# Crystals that contain cadmium: formation energies

Calculations with PBE in Quantum ESPRESSO were carried out for 9 crystals that contain cadmium, and the resulting formation energies are tabulated below. The mean atomic mass column follows directly from the formula, not from the calculations.

```
crystal        structure  mean atomic mass (u)  formation energy (eV/atom)
Al9CdFeMo          P-6m2                    42                       −0.06
ZnCd2HgTe2Se2         Pc                   113                       −0.45
ZnAlGa3CdO8           Cm                    39                       −1.76
Cd2Pb2Te2SeS          P1                   126                       −0.41
CdGeN2               R3m                    53                        0.34
Zn4CdTe2Se2S          Cm                    82                       −0.59
CdPtSe2            P-3m1                   116                       −0.20
Cd4Te2SeS           P3m1                   102                       −0.50
Cd3Hg3Te4Se2        P3m1                   134                       −0.32
```

No systematic connection between the mean atomic mass and the formation energy can be made out from the values listed. A formation energy of 0.34 eV/atom is calculated for CdGeN2, the highest value in the table. The lowest, −1.76 eV/atom, belongs to ZnAlGa3CdO8. The mean formation energy is −0.93 eV/atom for the 3 crystals that contain zinc and −0.19 eV/atom for all others in the table. Calculations of this kind do not establish that every crystal listed can be synthesised, and some are known only as hypothetical structures.